Here are the distance to the site's neighbours and substitution energy I got for 14 point defects in crystals that contain boron. All values were calculated in MACE 0.3.16 with MACE-MPA-0.

```
crystal    crystal structure                                                             defect  mean distance to neighbours (Å)  substitution energy (eV)
Mn2Co21B6              Fm-3m                                         Fe-doped, cell of 29 atoms                             2.51                    -0.035
InB2N3                  P3m1                                         Ge-doped, cell of 48 atoms                             2.05                    -2.205
ThIr3B2               P6/mmm                                         Fe-doped, cell of 36 atoms                             2.14                     0.710
FeNiB2                Pmn2_1                                          C-doped, cell of 32 atoms                             2.09                     1.697
AlGaW2B2                Amm2                                         Zn-doped, cell of 30 atoms                             2.31                     0.391
CrB                     Cmcm                                         Cu-doped, cell of 24 atoms                             2.19                     2.294
OsB2                    Pmmn                                         Pt-doped, cell of 24 atoms                             2.24                     1.210
Ga4B2SbP5               P3m1                                         Zn-doped, cell of 48 atoms                             2.30                     0.393
MgTiB2O6                 R-3                                         Sc-doped, cell of 40 atoms                             2.12                    -0.098
B6PN5                     Cm                                          O-doped, cell of 36 atoms                             1.72                    -0.925
YScCo4B4              P4/mmm                                         Hf-doped, cell of 40 atoms                             2.79                     0.083
HfB2                  P6/mmm                                          C-doped, cell of 24 atoms                             1.80                     1.821
B3SbAs2                 Imm2                                         Si-doped, cell of 30 atoms                             2.09                     0.483
BAs                 wurtzite  S-doped, −2% biaxial strain in the (0001) plane, cell of 36 atoms                             2.06                     0.071
```

Cu-doped CrB had the highest substitution energy in the table (2.294 eV), and Ge-doped InB2N3 had the lowest substitution energy (-2.205 eV). In this table the distance to the site's neighbours and the substitution energy showed no clear relation. Similar distance to the site's neighbours did not mean similar substitution energy here: Ge-doped InB2N3 and C-doped FeNiB2 had 2.05 Å and 2.09 Å, but -2.205 eV and 1.697 eV.

The energies refer to neutral defects, with the pure elements as the source and sink of atoms.